For 15 crystals that contain oxygen, the maximum zone-centre phonon frequency without LO shift and elastic constant C12 were calculated with MACE-MPA-0 in MACE. The results are given below.

```
crystal,"max. phonon at Γ, no LO shift (cm⁻¹)",C12 (GPa)
NaLiSn4O6 (P-3m1),531.5,61.5
Sc3PO7 (R3m),975.5,91.4
NbAlO4 (P-4m2),690.4,256.9
Mn2CdSiO6 (P-3m1),666.5,161.4
LiAgO (P4/mmm),513.3,21.8
ScGa3O6 (R3),636.6,155.6
MgSc2Si2O8 (P-3c1),1061.8,68.9
Mg2ZrSiO6 (R3),683.8,128.6
Ba2SrHf3O9 (P-3m1),769.7,94.3
Zr2CO (R-3m),531.2,163.4
CdCu3SiSnO8 (R3m),935.9,120.0
PaBa2LaO6 (Fm-3m),735.9,66.4
TaNb3CO3 (R3m),587.7,222.2
Mg4HgO5 (R-3m),580.8,86.7
LuYAl2O6 (Fm-3m),881.5,111.7
```

The largest and smallest values of elastic constant C12 are found for NbAlO4 (256.9 GPa) and LiAgO (21.8 GPa) respectively. The data give no clear connection between elastic constant C12 and maximum zone-centre phonon frequency without LO shift.